Below are 12 crystals that contain tungsten. The volume per atom, density and minimum direct gap in the table come from LDA calculations run in SIESTA.

```
crystal           volume per atom (Å³)  density (g/cm³)  minimum direct gap (eV)
Li2WGeO6 (R-3)                     9.4             6.48                    3.075
WO3 (Pbca)                        13.0             7.38                    1.198
W3MoS8 (R3m)                      16.8             7.44                    1.650
WMoS4 (Cm)                        16.9             6.70                    1.598
W2MoS6 (P3m1)                     16.9             7.15                    1.679
W3MoSe2S6 (Imm2)                  17.7             7.81                    1.264
WSeS (P-6m2)                      18.3             8.94                    1.123
W2Se3S (C2/m)                     19.1             9.20                    1.337
WMoSe4 (Pmmn)                     19.8             8.32                    1.152
WS3 (P4/ncc)                      22.6             5.15                    0.761
WMoTe3S (Imm2)                    22.8             8.45                    0.478
WTe2 (R3m)                        24.3             9.99                    1.193
```

There is a tendency for the minimum direct gap to be smaller where the volume per atom is larger. An exception to this is WMoS4 compared with WO3. Its volume per atom is larger (16.9 Å³ against 13.0 Å³), and still its minimum direct gap (1.598 eV) is larger than that of WO3 (1.198 eV).